The table covers 6 point defects in crystals that contain nitrogen. Its columns give the maximum gap near the Fermi level, outward shift of the neighbours and defect formation energy, computed with PBE in VASP.

| crystal | crystal structure | defect | max. gap near the Fermi level (eV) | mean outward shift of neighbours (Å) | defect formation energy (eV) |
|---|---|---|---|---|---|
| GaAlN2 | P3m1 | Ga-on-Al antisite (site 1 of 3), cell of 48 atoms | 2.427 | 0.051 | 1.894 |
| Mg3PN | Pnma | P-on-N antisite, cell of 40 atoms | 1.331 | 0.219 | 2.596 |
| Sc5InN6 | P2/m | N vacancy (site 4 of 4), cell of 23 atoms | 0.292 | 0.070 | 3.641 |
| Al5InN6 | Cm | N vacancy (site 5 of 6), cell of 35 atoms | 1.984 | -0.034 | 4.102 |
| ScAl2InN4 | R3m | In-on-Sc antisite, cell of 32 atoms | 1.789 | 0.049 | 4.730 |
| Si2N2O | Cmc2_1 | O vacancy, cell of 29 atoms | 4.391 | -0.240 | 5.492 |

On the whole, a crystal with a higher defect formation energy has a smaller outward shift of the neighbours. This is a tendency, not a law. Compare the P-on-N antisite in Mg3PN and the Ga-on-Al antisite in GaAlN2. The P-on-N antisite in Mg3PN has the higher defect formation energy, 2.596 eV against 1.894 eV. But its outward shift of the neighbours, 0.219 Å, is larger than the 0.051 Å of the Ga-on-Al antisite in GaAlN2. The defect formation energy ranges from 1.894 eV for the Ga-on-Al antisite in GaAlN2 to 5.492 eV for the O vacancy in Si2N2O.

We treat neutral defects only. Their energies refer to exchange of atoms with the pure elements.